For 9 gold vacancies I calculated the outward shift of the neighbours and maximum shift of a host atom with MACE-MPA-0, using MACE, and collected the results below.

```
crystal     crystal structure                                       defect  mean outward shift of neighbours (Å)  max. shift of a host atom (Å)
CaAu5                   F-43m  Au vacancy (16-fold site), cell of 23 atoms                                -0.001                           0.00
MnAu2                  I4/mmm                 Au vacancy, cell of 26 atoms                                -0.058                           0.14
CuAu3              Cu3Au type                 Au vacancy, cell of 31 atoms                                -0.060                           0.10
Ni4CuAuSn2               R-3m                 Au vacancy, cell of 31 atoms                                -0.061                           0.09
Li4Au2SiSn                R3m  Au vacancy (11-fold site), cell of 31 atoms                                -0.065                           0.20
Au2Bi             cubic Laves                 Au vacancy, cell of 23 atoms                                -0.098                           0.14
AuSn                NiAs type                 Au vacancy, cell of 31 atoms                                -0.115                           0.20
BeAuSb                 Cmc2_1                 Au vacancy, cell of 23 atoms                                -0.157                           0.39
MnAuSn           half-Heusler                 Au vacancy, cell of 23 atoms                                -0.201                           0.30
```

As a rule, though with exceptions, the maximum shift of a host atom is smaller where the outward shift of the neighbours is larger. The Au vacancy in MnAu2 and the Au vacancy in Ni4CuAuSn2 go against this. The Au vacancy in MnAu2 has the larger outward shift of the neighbours of the two (-0.058 Å against -0.061 Å), yet its maximum shift of a host atom is larger: 0.14 Å against 0.09 Å. The Au vacancy in CaAu5 has the largest outward shift of the neighbours in the table at -0.001 Å, and the Au vacancy in MnAuSn the smallest at -0.201 Å.